Progress table: mean nearest-neighbour distance and surface energy of films that contain titanium

Below are the mean nearest-neighbour distance and surface energy for 10 films that contain titanium. I obtained every value from SevenNet-l3i5 calculations run in SevenNet.

| crystal | crystal structure | film | mean nearest-neighbour distance (Å) | surface energy (J/m²) |
|---|---|---|---|---|
| TiGeO4(001) | P-42_1m | 5.9 Å | 1.81 | 0.765 |
| HfTiSi2Ge2(100) | C2 | 6.6 Å | 2.62 | 1.350 |
| TiAl2(010) | Cmmm | 12.0 Å | 2.73 | 1.448 |
| TiGa3(100) | I4/mmm | 5.6 Å | 2.72 | 1.220 |
| Ti2Co(100) | I4/mmm | 11.8 Å | 2.51 | 2.120 |
| ZrTi4N5(001) | Immm | 15.2 Å | 2.08 | 2.538 |
| TiC(110) | zinc blende | 8.3 Å | 2.00 | 1.768 |
| TiPtSi2(100) | Pmn2_1 | 8.1 Å | 2.45 | 0.964 |
| HfTi2N3(10-10) | P-3m1 | 7.9 Å | 2.04 | 2.291 |
| Ti6NO(10-10) | P-31c | 8.9 Å | 2.03 | 1.085 |

I see no clear relation between surface energy and mean nearest-neighbour distance in this table.